**Sheets that contain zirconium: energy above the bulk, minimum direct gap and layer spacing**

Listed: energy above the bulk, minimum direct gap and layer spacing of 9 sheets that contain zirconium. All values were calculated with PBE+D3(BJ) in GPAW.

| crystal | form | energy above the bulk (J/m²) | minimum direct gap (eV) | layer spacing (Å) |
|---|---|---|---|---|
| Zr2HfTiS8 | 2 layers | 0.4 | 1.09 | 7.50 |
| ZrHfSeS3 | 2 layers | 0.4 | 0.75 | 5.87 |
| ZrHfP2Cl2 | 2 layers | 0.4 | 1.22 | 5.99 |
| ZrAsBr | 3 layers | 0.5 | 0.46 | 6.24 |
| Zr2TiSe3S3 | 2 layers | 0.5 | 0.65 | 5.84 |
| ZrS2 | 5 layers | 0.4 | 1.52 | 5.72 |
| ZrCl2 | 2 layers | 0.3 | 1.54 | 6.45 |
| ZrV2H2O6 | 2 layers | 0.3 | 2.79 | 5.67 |
| Zr2Se3S3 | 2 layers | 0.4 | 0.34 | 9.04 |

As a rule, the energy above the bulk falls as the minimum direct gap rises in this table. Against the tendency, the energy above the bulk of Zr2TiSe3S3 is higher than that of Zr2Se3S3 (0.5 J/m² against 0.4 J/m²), although Zr2TiSe3S3 has the larger minimum direct gap (0.65 eV against 0.34 eV). The largest minimum direct gap in the table is found for ZrV2H2O6 (2.79 eV), the smallest for Zr2Se3S3 (0.34 eV).